Computed band gap and ionisation energy in a set of films that contain indium

This table holds calculated band gap and ionisation energy for 14 films that contain indium. The method was PBE+D3(BJ), and the program SIESTA. The structures used were those relaxed previously with PBE, a separate method.

\begin{tabular}{lrrrr}
\hline
crystal & crystal structure & film & band gap (eV) & ionisation energy (eV) \\
\hline
LiInTe2(11-20) & P3m1 & 6.9 Å & 1.185 & 5.3 \\
MgAlInO4(11-20) & R3m & 8.3 Å & 1.764 & 5.6 \\
InAs(110) & zinc blende & 10.9 Å & 0.668 & 4.8 \\
Ga2InN3(010) & Cm & 10.0 Å & 0.884 & 5.2 \\
GaIn2Sb2As(010) & Cm & 4.5 Å & 1.281 & 4.8 \\
In4SbAs3(11-20) & P3m1 & 11.1 Å & 0.677 & 4.7 \\
GaInS3(010) & Cm & 3.8 Å & 2.365 & 5.9 \\
InCuSe2(110) & I-42d & 4.2 Å & 1.357 & 5.2 \\
GaInAs2(11-20) & R3m & 10.6 Å & 0.819 & 4.8 \\
Ga4InSb5(11-20) & R3m & 8.9 Å & 0.653 & 4.4 \\
AlIn4As3P2(11-20) & R3m & 8.5 Å & 1.263 & 5.0 \\
Al4InAs2P3(11-20) & R3m & 8.0 Å & 1.328 & 5.3 \\
InAlN2(100) & Pna2\_1 & 11.5 Å & 0.964 & 5.1 \\
In5As2P3(010) & Cm & 8.6 Å & 1.179 & 5.0 \\
\hline
\end{tabular}

The largest band gap in the table is that of GaInS3(010), at 2.365 eV, and the smallest is that of Ga4InSb5(11-20), at 0.653 eV. In general, the ionisation energy is higher where the band gap is larger. Compared with Ga2InN3(010), GaIn2Sb2As(010) has a larger band gap, 1.281 eV against 0.884 eV. Its ionisation energy, however, is lower: 4.8 eV against 5.2 eV.